**Density of states near the Fermi level, outward shift of the neighbours and maximum shift of a host atom, calculated for point defects in crystals that contain silver**

This table holds calculated density of states near the Fermi level, outward shift of the neighbours and maximum shift of a host atom for 9 point defects in crystals that contain silver. The method was PBEsol, and the program was VASP 6.6.1.

```
crystal     crystal structure                                                                        defect  DOS within 0.4 eV of the Fermi level (states/eV per atom)  mean outward shift of neighbours (Å)  max. shift of a host atom (Å)
InAg3                    Cmmm  Ag-on-In antisite, +0.5% biaxial strain in the (110) plane, cell of 32 atoms                                                      0.287                                   0.0                           0.03
SrAg2Si2               I4/mmm                                                  Sr vacancy, cell of 24 atoms                                                      0.362                                   0.0                           0.03
Ag                       R-3m                                    Ag vacancy (site 2 of 2), cell of 26 atoms                                                      0.251                                   0.0                           0.04
Na3In2Ag                Fd-3m                                           Na-on-In antisite, cell of 24 atoms                                                      0.366                                   0.0                           0.12
Ag3Pt              Cu3Au type                                           Pt-on-Ag antisite, cell of 32 atoms                                                      0.372                                   0.0                           0.04
Hf4Al6AgAu               C2/m                          Al vacancy (next to 4 Al and 2 Au), cell of 35 atoms                                                      0.743                                  -0.1                           0.16
Al3CoAg2                 P3m1             Co-on-Ag antisite (next to 6 Ag, 3 Al and 3 Co), cell of 24 atoms                                                      0.646                                  -0.1                           0.27
Ni7Ag                   Fm-3m                         Ni vacancy (next to 2 Ag and 10 Ni), cell of 31 atoms                                                      1.541                                   0.0                           0.15
Ta2Cu3Ag                 P3m1                                           Ta-on-Ag antisite, cell of 24 atoms                                                      0.660                                   0.0                           0.09
```

Maximum shift of a host atom and density of states near the Fermi level tend to rise together in this table. The Ag vacancy in Ag and the Sr vacancy in SrAg2Si2 go against this tendency. The maximum shift of a host atom of the Ag vacancy in Ag is 0.04 Å and that of the Sr vacancy in SrAg2Si2 is 0.03 Å, but the density of states near the Fermi level of the Ag vacancy in Ag, 0.251 states/eV per atom, is lower than that of the Sr vacancy in SrAg2Si2, 0.362 states/eV per atom.